Calculated values of minimum direct gap, volume per atom and density for 15 crystals that contain sulfur follow. Method: rev-vdW-DF2, program: CP2K 2026.2. Mean atomic mass needs no calculation. The formula fixes it.

```
crystal     structure  minimum direct gap (eV)  mean atomic mass (u)  volume per atom (Å³)  density (g/cm³)
ZnPb3Se3S         R3m                      1.3                119.49                  32.6              6.1
TlBiS2           R-3m                      0.3                119.37                  27.7              7.2
HgS            P3_221                      1.1                116.33                  24.4              7.9
LuTlS2           R-3m                      2.4                110.87                  24.9              7.4
Cd3TeSeS         Imm2                      0.3                 95.98                  30.2              5.3
CdPbS2          P-4m2                      1.3                 95.93                  31.1              5.1
PtSnSe2S2        P2/m                      0.5                 89.31                  22.6              6.5
PtSnSe2S2       P-3m1                      1.0                 89.31                  22.4              6.6
ZnHgS2           P3m1                      0.3                 82.52                  23.1              5.9
ZrPtS4           P2/m                      0.8                 69.09                  20.3              5.7
MoSeS          P6_3mc                      1.5                 68.99                  19.5              5.9
InCo3SnS2        R-3m                      0.4                 67.78                  15.9              7.1
ZrHfS4          I-4m2                      0.6                 66.33                  22.9              4.8
LiInSeS    I2_12_12_1                      1.7                 58.20                  24.7              3.9
Zn2CdS3         I-4m2                      1.4                 56.56                  21.9              4.3
```

No clear relation between minimum direct gap and density appears in this table.